# Computed formation energy, density and mean nearest-neighbour distance in crystals of space group C2/m

We calculated the formation energy, density and mean nearest-neighbour distance of 7 crystals of space group C2/m with SevenNet-l3i5 in SevenNet 0.13.0 and give the results in the table. The mean atomic mass is read off the formula, so it does not depend on the calculations.

| crystal | mean atomic mass (u) | formation energy (eV/atom) | density (g/cm³) | mean nearest-neighbour distance (Å) |
|---|---|---|---|---|
| ScInN2 | 46.95 | -0.8180 | 6.31 | 2.286 |
| Sn5SeS4 | 80.08 | -0.4115 | 5.22 | 2.920 |
| Mg2Cu3O5 | 31.92 | -1.3426 | 5.32 | 1.990 |
| Ba2LaNbSe6 | 98.03 | -1.5358 | 5.24 | 2.766 |
| FeCo2Se4 | 69.94 | -0.2892 | 6.97 | 2.390 |
| PdBi2 | 174.79 | -0.2433 | 11.11 | 2.869 |
| SrAl2Ga2 | 56.21 | -0.3464 | 4.23 | 2.773 |

In most cases a crystal whose mean nearest-neighbour distance is larger than another's also has a mean atomic mass that is higher. One case against the tendency: Sn5SeS4 has a mean nearest-neighbour distance of 2.920 Å and Ba2LaNbSe6 one of 2.766 Å, but the mean atomic mass of Sn5SeS4 (80.08 u) is lower than that of Ba2LaNbSe6 (98.03 u). The mean nearest-neighbour distance ranges from 1.990 Å for Mg2Cu3O5 up to 2.920 Å for Sn5SeS4.